Calculated degree of spin polarisation near the Fermi level and formation energy of crystals that contain phosphorus

The table lists degree of spin polarisation near the Fermi level and formation energy for 7 crystals that contain phosphorus, calculated with rev-vdW-DF2 in VASP 6.6.1. Mean atomic mass: obtained from the formula, not computed.

| crystal | structure | degree of spin polarisation (%) | formation energy (eV/atom) | mean atomic mass (u) |
|---|---|---|---|---|
| MnCrP2S6 | C2 | 91.88 | -0.4701 | 36.1 |
| MnInPCl | R3m | 52.57 | -0.4008 | 59.0 |
| MnPSe3 | R-3 | 52.23 | -0.2008 | 64.6 |
| Mn2P2Te3S3 | Cm | 45.92 | -0.1730 | 65.1 |
| Fe2PBr | P4mm | 23.72 | -0.0949 | 55.6 |
| CrPI | R3m | 97.63 | 0.0205 | 70.0 |
| Mn2PI | P3m1 | 68.33 | 0.1278 | 66.9 |

Crystals with a higher formation energy tend to have a higher mean atomic mass. Against the trend, Fe2PBr, although its formation energy (-0.0949 eV/atom) is higher than that of MnPSe3 (-0.2008 eV/atom), has a mean atomic mass of 55.6 u, which is lower than the 64.6 u of MnPSe3.

The calculations say nothing about whether all of these crystals can be prepared. Some are purely hypothetical.